The following values are calculated, not measured: minimum direct gaps for 11 crystals of space group R-3m, obtained with HSE06@PBE in GPAW 26.7.0. The crystal structures had been relaxed with PBE before these calculations. For clarity, the mean atomic mass is derived from the formula and is not a calculated result.

| crystal | mean atomic mass (u) | minimum direct gap (eV) |
|---|---|---|
| NaBiTe2 | 121.8 | 1.80 |
| Pb4BiSb3O14 | 74.0 | 2.24 |
| GaAlN2 | 31.2 | 3.90 |
| Cs4NbTlBr12 | 99.3 | 2.02 |
| RbLuSe2 | 104.6 | 3.42 |
| Na2Sn2O3 | 47.3 | 2.17 |
| Hf5GeN8 | 76.9 | 1.80 |
| NaHF2 | 15.5 | 8.99 |
| Ca2TeSe | 71.7 | 3.38 |
| Zr3Si3N8 | 33.6 | 2.91 |
| BaGeF6 | 40.5 | 7.89 |

Crystals with a larger minimum direct gap tend to have a lower mean atomic mass, although the trend is not strict. One departure from the trend: RbLuSe2 has a larger minimum direct gap than Na2Sn2O3 (3.42 eV versus 2.17 eV), while its mean atomic mass is higher (104.6 u versus 47.3 u).